## Crystals of space group P4/mmm: volume per atom and c-axis product of resistivity and mean free path

The following table contains calculated values: the volume per atom and c-axis product of resistivity and mean free path of 10 crystals of space group P4/mmm, obtained with r2SCAN in the unnamed code.

```
crystal	volume per atom (Å³)	c-axis product of resistivity and mean free path (×10⁻¹⁶ Ω m²)
HfTiB2	12.9	6.55
HfTaCN	11.4	7.10
InNiCu2	13.3	8.68
HfNbC2	11.8	8.98
Al2Ni3Cu	11.4	10.72
In4NiAg	21.6	12.80
Ti2NiW	14.7	14.49
La2CdCu	27.1	15.61
TaAl4W	15.7	18.99
Ti2AlCu	15.0	21.90
```

On the whole, the crystals with the larger volume per atom are also those with the larger c-axis product of resistivity and mean free path. Compare HfTiB2 with Al2Ni3Cu. The volume per atom is larger for HfTiB2 (12.9 Å³, against 11.4 Å³), while the c-axis product of resistivity and mean free path of HfTiB2 is smaller (6.55 ×10⁻¹⁶ Ω m², against 10.72 ×10⁻¹⁶ Ω m²).

Averaged over the 3 crystals that contain hafnium, the c-axis product of resistivity and mean free path is 7.54 ×10⁻¹⁶ Ω m². For the remaining crystals the mean is 14.74 ×10⁻¹⁶ Ω m². The largest c-axis product of resistivity and mean free path is found for Ti2AlCu and the smallest for HfTiB2.